# Table of shear modulus and maximum zone-centre phonon frequency without LO shift for crystals of four elements

This table gives the shear modulus and maximum zone-centre phonon frequency without LO shift for 9 crystals of four elements. The values come from calculations with PET-OMat-S, done in UPET. The mean atomic mass follows directly from the formula. No calculation is needed for it.

| crystal | shear modulus (GPa) | mean atomic mass (u) | max. phonon at Γ, no LO shift (cm⁻¹) |
|---|---|---|---|
| AlGaInSb3 (P3m1) | 22.1 | 96.1 | 303.37 |
| NbCoRuMo (Pmmm) | 70.0 | 87.2 | 255.63 |
| Al5In2Sb5P2 (Cm) | 27.9 | 73.9 | 380.95 |
| LaCoAgSi2 (I-4m2) | 55.8 | 72.4 | 337.42 |
| Co2PtRuSi4 (Pm) | 93.3 | 65.8 | 420.47 |
| HfNb2WO8 (C2/m) | 75.5 | 56.3 | 734.00 |
| LaZrTaO6 (P312) | 53.7 | 56.3 | 711.03 |
| Si5Ge3PbC3 (Pm) | 38.7 | 50.1 | 801.44 |
| Na5AlSe2S2 (P2_1) | 7.3 | 36.4 | 410.45 |

In most cases, a higher maximum zone-centre phonon frequency without LO shift goes with a lower mean atomic mass. The tendency fails for HfNb2WO8 and Na5AlSe2S2. Of the two, HfNb2WO8 has the higher maximum zone-centre phonon frequency without LO shift, with 734.00 cm⁻¹ against 410.45 cm⁻¹. But the mean atomic mass of HfNb2WO8 is higher: 56.3 u against 36.4 u. The maximum zone-centre phonon frequency without LO shift is highest for Si5Ge3PbC3, with 801.44 cm⁻¹. It is lowest for NbCoRuMo, with 255.63 cm⁻¹.